Below are 12 crystals that contain gallium. For each one, the table shows the volume per atom and minimum optical phonon frequency that come out of our LDA calculations in the unnamed code.

```
crystal             volume per atom (Å³)  min. optical phonon at Γ (cm⁻¹)
LiGaO2 (P6_3/mmc)                  10.44                          -219.44
GaCu3 (Cu3Au type)                 11.57                           161.20
MnGaNiRh (Pmmm)                    12.26                           139.66
GaAgO2 (P3m1)                      12.64                            16.88
GaInN2 (P3m1)                      13.02                            66.03
Ga2BiN3 (P3m1)                     13.45                           -47.53
GaIn3N4 (P3m1)                     14.05                            65.06
GaInP2 (P3m1)                      22.12                            45.64
GaInSeS (R3m)                      24.04                            51.27
GaInAs2 (P3m1)                     24.66                            35.25
AlGaBiAs (R3m)                     26.45                            40.74
GaInSb2 (P3m1)                     30.61                            27.48
```

Knowing the minimum optical phonon frequency of a crystal here tells us little about its volume per atom. GaCu3 has the highest minimum optical phonon frequency in the table, 161.20 cm⁻¹, and LiGaO2 has the lowest, -219.44 cm⁻¹. Check the signs in the phonon table. A negative entry means the frequency is imaginary, and with an imaginary frequency the structure cannot stay stable in this form. A calculation like this does not settle whether all these crystals can be made. Some of them exist only on paper.